Each of the 10 crystals of space group I4/mcm below was calculated with SevenNet-0 in SevenNet, and the table gives the resulting density, formation energy and volume per atom.

| crystal | density (g/cm³) | formation energy (eV/atom) | volume per atom (Å³) |
|---|---|---|---|
| LaAlO3 | 6.380 | -3.344 | 11.1 |
| YAlO3 | 5.263 | -3.304 | 10.3 |
| ScAlO3 | 4.096 | -3.120 | 9.7 |
| SnPbO3 | 8.865 | -1.429 | 14.0 |
| Hf2Ge | 12.226 | -0.662 | 19.5 |
| Ta2Si | 13.252 | -0.585 | 16.3 |
| W2B | 16.756 | -0.395 | 12.5 |
| Hf2Ni | 12.857 | -0.359 | 17.9 |
| InTe | 5.927 | -0.319 | 34.0 |
| Th2Ag | 11.197 | -0.077 | 28.3 |

No crystal here has a volume per atom above that of InTe, which is 34.0 Å³, and none has one below that of ScAlO3, which is 9.7 Å³. Crystals with a larger volume per atom mostly have a higher formation energy as well, though not in every case. One case against the tendency: LaAlO3 has a volume per atom of 11.1 Å³ and ScAlO3 one of 9.7 Å³, but the formation energy of LaAlO3 (-3.344 eV/atom) is lower than that of ScAlO3 (-3.120 eV/atom). Hf2Ge and W2B likewise do not follow the pattern. Hf2Ge has a larger volume per atom than W2B (19.5 Å³ and 12.5 Å³), while its formation energy is lower, at -0.662 eV/atom for Hf2Ge and -0.395 eV/atom for W2B.